## Outward shift of the neighbours, defect formation energy and maximum shift of a host atom of chlorine vacancies

PBE+D3(BJ) calculations in VASP gave the outward shift of the neighbours, defect formation energy and maximum shift of a host atom listed here for 14 chlorine vacancies.

```
crystal     crystal structure                                                                                 defect  mean outward shift of neighbours (Å)  defect formation energy (eV)  max. shift of a host atom (Å)
ZrCl4                    P2/c                                             Cl vacancy (2-fold site), cell of 29 atoms                                  0.32                          1.42                            0.4
ZrTiBr3Cl3               P31m                                                           Cl vacancy, cell of 23 atoms                                  0.23                          3.79                            0.3
HfTiN2Cl2                Pmm2                                            Cl vacancy (next to 2 Ti), cell of 23 atoms                                  0.15                          3.17                            0.2
NbS2Cl2                  C2/m                                                           Cl vacancy, cell of 29 atoms                                  0.12                          3.10                            0.2
ZrPCl                    P3m1                 Cl vacancy, +0.8% biaxial strain in the (0001) plane, cell of 26 atoms                                  0.10                          3.98                            0.1
ZrCl3                P6_3/mcm                                                           Cl vacancy, cell of 23 atoms                                  0.07                          1.85                            0.1
Nb3Cl8                  P-3m1                                             Cl vacancy (site 4 of 4), cell of 43 atoms                                  0.04                          4.17                            0.1
HfNCl                    R-3m                                                           Cl vacancy, cell of 23 atoms                                  0.00                          4.07                            0.1
AlCl3                    C2/m    Cl vacancy (site 1 of 2), −1.5% biaxial strain in the (001) plane, cell of 31 atoms                                 −0.04                          1.82                            0.3
HfCl4                    P2/c                                             Cl vacancy (2-fold site), cell of 29 atoms                                 −0.04                          4.03                            0.8
WMoP2Cl2                 P3m1  Cl vacancy (next to 3 W), +2.25% biaxial strain in the (0001) plane, cell of 23 atoms                                 −0.05                          2.85                            0.1
MgCl2                    R-3m                                                           Cl vacancy, cell of 35 atoms                                 −0.05                          1.66                            0.1
BiSCl                    Pnma                                                           Cl vacancy, cell of 23 atoms                                 −0.06                          2.81                            0.1
Zn2NCl                   P3m1                   Cl vacancy, +2% biaxial strain in the (0001) plane, cell of 35 atoms                                 −0.42                          2.77                            0.5
```

The Cl vacancy in ZrCl4 tops the table in outward shift of the neighbours with 0.32 Å, while the Cl vacancy in Zn2NCl is at the bottom with −0.42 Å. In this table, outward shift of the neighbours and maximum shift of a host atom show no clear relation. The 4 crystals that contain zirconium have a mean outward shift of the neighbours of 0.18 Å, the others one of −0.04 Å. Each defect is neutral, and its energy counts atoms as exchanged with the pure elements.